## Calculated minimum direct gaps of crystals of space group Imm2

For this exercise we computed the minimum direct gaps of 12 crystals of space group Imm2 with r2SCAN, using VASP, and collected the results in the following table. Before these calculations, all structures were relaxed with a different method, PBE. The mean atomic mass in the table is not a result of the calculations, since it follows directly from the chemical formula.

\begin{tabular}{lrr}
\hline
crystal & minimum direct gap (eV) & mean atomic mass (u) \\
\hline
SrTiAl2O6 & 2.440 & 29 \\
B5As3N2 & 0.299 & 31 \\
SrZrAl2O6 & 4.009 & 33 \\
MgZn2O3 & 1.894 & 34 \\
Al2GaP3 & 2.258 & 36 \\
LaYAl2O6 & 4.728 & 38 \\
Ge2N2O & 3.326 & 38 \\
SrHfAl2O6 & 4.521 & 42 \\
Al5As4P & 1.800 & 47 \\
BaHfAl2O6 & 4.392 & 47 \\
LuYGaN3 & 1.993 & 63 \\
AlIn2Sb2As & 0.187 & 96 \\
\hline
\end{tabular}

If you compare the minimum direct gap with the mean atomic mass, you will not find a consistent pattern in this table. Averaged over the 3 crystals that contain arsenic, the minimum direct gap comes to 0.762 eV, compared with 3.285 eV for the rest of the table. Going down the group in SrTiAl2O6 2.440 eV, SrZrAl2O6 4.009 eV, SrHfAl2O6 4.521 eV, the minimum direct gap increases from one member to the next. The minimum direct gap is largest for LaYAl2O6, at 4.728 eV, and smallest for AlIn2Sb2As, at 0.187 eV.